The data set covers 13 films that contain indium. For each of them it gives the minimum direct gap, electron affinity, ionisation energy and surface energy, calculated with PBEsol using SIESTA.

```
crystal          crystal structure    film  minimum direct gap (eV)  electron affinity (eV)  ionisation energy (eV)  surface energy (J/m²)
GaIn2P3(11-20)                P3m1   4.1 Å                      2.0                     3.5                     5.4                  0.602
GaIn4Sb5(11-20)                R3m   9.1 Å                      0.9                     3.7                     4.5                  0.458
GaInP2(11-20)                 P3m1  10.0 Å                      1.6                     3.8                     5.2                  0.649
AlIn2P3(010)                  Imm2  12.2 Å                      1.6                     3.9                     5.1                  0.739
InAlSb2(11-20)                 R3m  11.1 Å                      0.8                     4.0                     4.6                  0.540
InP(110)               zinc blende  10.4 Å                      1.3                     4.0                     5.1                  0.728
Ga3InSbAs3(010)                 Cm  10.4 Å                      0.8                     4.1                     4.8                  0.581
In2BAsP2(100)                I-4m2   3.8 Å                      0.3                     4.1                     4.4                  0.485
InAs(10-10)               wurtzite  14.9 Å                      0.5                     4.3                     4.8                  0.506
InCuO2(11-20)                 P3m1   3.5 Å                      1.0                     4.3                     5.0                  0.719
In3Sb2As(11-20)               P3m1   6.8 Å                      0.6                     4.4                     4.7                  0.496
GaIn3N4(11-20)                 R3m   6.9 Å                      0.8                     4.5                     5.2                  1.426
GaInO3(10-11)                  R-3   8.6 Å                      1.2                     5.1                     6.3                  1.786
```

Across the table, a higher ionisation energy is mostly found in crystals whose surface energy is higher. Not every pair follows this. AlIn2P3(010) has a higher surface energy than GaIn2P3(11-20), 0.739 J/m² against 0.602 J/m², yet its ionisation energy is lower: 5.1 eV against 5.4 eV. In the comparison of InP(110) with GaInP2(11-20), the tendency breaks down as well. The surface energy is higher for InP(110) (0.728 J/m²) than for GaInP2(11-20) (0.649 J/m²), but the ionisation energy of InP(110), 5.1 eV, is lower than the 5.2 eV found for GaInP2(11-20).